For this exercise we calculated the substitution energy and distance to the site's neighbours of 7 silicon-doped crystals with PBEsol, using the unnamed code, and collected the results in the table.

| crystal | crystal structure | defect | substitution energy (eV) | mean distance to neighbours (Å) |
|---|---|---|---|---|
| FeCo | CsCl type | Si-doped, cell of 32 atoms | -1.39 | 2.414 |
| V2GaC | P6_3/mmc | Si-doped, cell of 32 atoms | -0.15 | 2.762 |
| Cu3AsS4 | I-42m | Si-doped, cell of 32 atoms | -1.98 | 2.163 |
| KInP2S7 | C2 | Si-doped, cell of 33 atoms | -0.19 | 2.136 |
| AlB2 | P6/mmm | Si-doped, cell of 24 atoms | 1.73 | 2.397 |
| Ga6Sb3As2P | Cm | Si-doped, cell of 24 atoms | 0.45 | 2.397 |
| Nb2C | CdI2 type | Si-doped, cell of 27 atoms | 3.00 | 2.362 |

We looked for a link between the distance to the site's neighbours and the substitution energy in this table and found none that is clear.

These are neutral defects. The energies assume that atoms are exchanged with the pure elements.